**Calculated electron affinity and minimum direct gap of films with (10-11) faces**

What follows is a table of 8 films with (10-11) faces with their electron affinity and minimum direct gap, each value calculated with PBEsol in the unnamed plane-wave code.

| crystal | crystal structure | film | electron affinity (eV) | minimum direct gap (eV) |
|---|---|---|---|---|
| C(10-11) | R-3 | 4.0 Å, H-capped | 1.1 | 4.31 |
| Zr2Ge4SO11(10-11) | – | 12 Å, S at the surface | 3.9 | 2.54 |
| CaSnO3(10-11) | R-3 | 9.1 Å | 2.9 | 2.25 |
| Si(10-11) | P6_3/mmc | 4.4 Å, H-capped | 3.4 | 1.90 |
| CaMg2Sb2(10-11) | P-3m1 | 10.6 Å | 4.0 | 1.08 |
| TeS2(10-11) | – | 10 Å, S at the surface | 5.1 | 0.55 |
| MgZn2N2(10-11) | P-3m1 | 12.8 Å | 3.7 | 0.34 |
| TeSe2(10-11) | – | 10 Å, Se at the surface | 4.8 | 0.21 |

Of all the crystals in the table, C(10-11) has the largest minimum direct gap, at 4.31 eV, while TeSe2(10-11) has the smallest, at 0.21 eV. The minimum direct gap tends to move opposite to the electron affinity, in the sense that crystals whose electron affinity is larger mostly have a smaller minimum direct gap. An example that does not follow the pattern is Zr2Ge4SO11(10-11), whose electron affinity of 3.9 eV exceeds the 3.4 eV of Si(10-11), while the minimum direct gap of Zr2Ge4SO11(10-11) (2.54 eV) is larger than that of Si(10-11) (1.90 eV). CaMg2Sb2(10-11) is likewise out of line when set next to MgZn2N2(10-11). It has the larger electron affinity of the two (4.0 eV, against 3.7 eV for MgZn2N2(10-11)), while its minimum direct gap of 1.08 eV is larger than the 0.34 eV found for MgZn2N2(10-11).